The values below were calculated, not measured. They cover density, band gap and volume per atom for 11 crystals of space group I-4 and were obtained with PBEsol in VASP 6.6.1. The mean atomic mass came from the formula, not from the calculations.

```
crystal     density (g/cm³)  mean atomic mass (u)  band gap (eV)  volume per atom (Å³)
ZrHfNbGeO8              7.3                  46.9          0.000                 10.61
BeTe4S                  5.7                  91.9          0.000                 26.81
MgCdGe2P4               3.8                  50.7          1.340                 22.02
In2CuAuTe4              6.7                 125.1          0.000                 31.07
Ti2SiGeO8               4.9                  27.0          2.571                  9.10
ZrHf2SiO8               8.0                  50.4          4.193                 10.45
CdAg2SiTe4              5.9                 108.3          0.535                 30.56
BaCaW2O8                6.3                  56.1          4.153                 14.82
MgCdPb2N4               7.9                  75.9          0.000                 15.96
BaSrNbBiO6              6.9                  62.3          2.211                 15.01
NaLi3H8N4               1.3                   6.7          2.623                  8.82
```

A tendency showed between volume per atom and band gap: as one rose, the other mostly fell. Against this tendency, MgCdGe2P4 had a larger volume per atom than ZrHfNbGeO8 (22.02 Å³ and 10.61 Å³) but a larger band gap (1.340 eV and 0.000 eV). CdAg2SiTe4 and MgCdPb2N4 were a further exception: CdAg2SiTe4 had the larger volume per atom (30.56 Å³ against 15.96 Å³), yet its band gap was larger than that of MgCdPb2N4 (0.535 eV against 0.000 eV).